**Table of Debye temperature and volume per atom for crystals that contain niobium**

This table gives Debye temperature and volume per atom for 12 crystals that contain niobium. The values are not measured. They were calculated with PET-OMAD-S, using UPET. The mean atomic mass follows from the chemical formula alone, so it is not a calculated result.

| crystal | elastic Debye temperature (K) | volume per atom (Å³) | mean atomic mass (u) |
|---|---|---|---|
| NbWSi3Ge (Amm2) | 544 | 14.245 | 72 |
| NbWO5 (Amm2) | 465 | 13.481 | 51 |
| Nb2SiN (P4/mmm) | 481 | 13.697 | 57 |
| Nb2As3P (Cm) | 411 | 17.291 | 74 |
| TaNbMo2 (P4/mmm) | 285 | 16.298 | 116 |
| Nb3Au (Pm-3n) | 285 | 17.318 | 119 |
| Nb3Rh (Pm-3n) | 362 | 16.681 | 95 |
| HfTi2NbSi4 (Pmmm) | 323 | 15.301 | 60 |
| Nb2VB6 (R-3m) | 886 | 8.694 | 34 |
| Hf4TiTaNb2Si8 (Cmmm) | 305 | 16.200 | 85 |
| Ta2NbN3 (P-6) | 547 | 11.277 | 83 |
| Nb2Mo (I4/mmm) | 314 | 16.733 | 94 |

As a rule of thumb for this table, the larger the volume per atom, the lower the Debye temperature. Not every pair of crystals follows it. The tendency does not hold for Nb2As3P and Hf4TiTaNb2Si8. For Nb2As3P, the volume per atom is 17.291 Å³ and the Debye temperature is 411 K. For Hf4TiTaNb2Si8, they are 16.200 Å³ and 305 K. So Nb2As3P has the larger volume per atom but the higher Debye temperature. The tendency also fails for NbWSi3Ge and NbWO5. NbWSi3Ge has the larger volume per atom of the two (14.245 Å³ and 13.481 Å³), yet the Debye temperature of NbWSi3Ge, 544 K, is higher than the 465 K of NbWO5.